The following table gives 8 crystals of space group Pmn2_1 that contain silicon together with their formation energy and density of states near the Fermi level, as obtained from PBEsol calculations run in Quantum ESPRESSO 7.5.

```
crystal,formation energy (eV/atom),DOS within 0.2 eV of the Fermi level (states/eV per atom)
ZrHfSiGe,-0.88,0.22
PtIrSi2,-0.79,0.13
ZrPdSi2,-0.73,0.27
PdIrSi2,-0.71,0.18
NiIrSi2,-0.68,0.17
CoPdSi2,-0.56,0.33
CoNiSiGe,-0.45,0.34
CoAgSi2,-0.04,0.40
```

A higher density of states near the Fermi level and a higher formation energy tend to go together in these crystals, even if not every crystal fits the pattern. ZrHfSiGe and NiIrSi2 are an example that does not fit. Although the density of states near the Fermi level of ZrHfSiGe is higher (0.22 states/eV per atom, versus 0.17 states/eV per atom for NiIrSi2), its formation energy is lower (-0.88 eV/atom, versus -0.68 eV/atom). Averaged over the 3 crystals that contain cobalt, the density of states near the Fermi level is 0.36 states/eV per atom. For the remaining crystals the average is 0.19 states/eV per atom. The density of states near the Fermi level is highest for CoAgSi2 (0.40 states/eV per atom) and lowest for PtIrSi2 (0.13 states/eV per atom).